### Calculated formation energy, bulk modulus and elastic constant C11 for crystals of two elements

UPET 0.3.1 calculations at the PET-OMat-S level provide the formation energy, bulk modulus and elastic constant C11 listed here for 13 crystals of two elements.

| crystal | formation energy (eV/atom) | bulk modulus (GPa) | C11 (GPa) |
|---|---|---|---|
| Sr4P3 (I-43d) | -1.023 | 38.17 | 79 |
| La5Sn3 (P6_3/mcm) | -0.709 | 42.17 | 84 |
| TiPd3 (Cu3Au type) | -0.651 | 167.69 | 250 |
| NaPt2 (cubic Laves) | -0.352 | 119.74 | 178 |
| Ni5Te8 (P-3m1) | -0.221 | 60.06 | 116 |
| Cr2Si (P-3m1) | -0.165 | 150.35 | 286 |
| Cu8Pt (I4/mmm) | -0.063 | 152.71 | 245 |
| Nb3Co (Pm-3n) | -0.031 | 182.10 | 372 |
| Au3Pt4 (R3m) | 0.009 | 188.83 | 256 |
| NiPd (P4/mmm) | 0.023 | 175.10 | 267 |
| ZnCo (CsCl type) | 0.035 | 152.10 | 172 |
| Co4Rh (I4/m) | 0.041 | 143.32 | 233 |
| Ti5W3 (Im-3m) | 0.076 | 155.58 | 183 |

In most cases, the crystals whose bulk modulus is higher also have a higher elastic constant C11. Compared with Cr2Si, TiPd3 has the higher bulk modulus (167.69 GPa against 150.35 GPa), yet its elastic constant C11, at 250 GPa against 286 GPa, is lower. A further exception is ZnCo: its bulk modulus of 152.10 GPa is higher than the 143.32 GPa of Co4Rh, yet its elastic constant C11, 172 GPa, is lower than that of Co4Rh (233 GPa).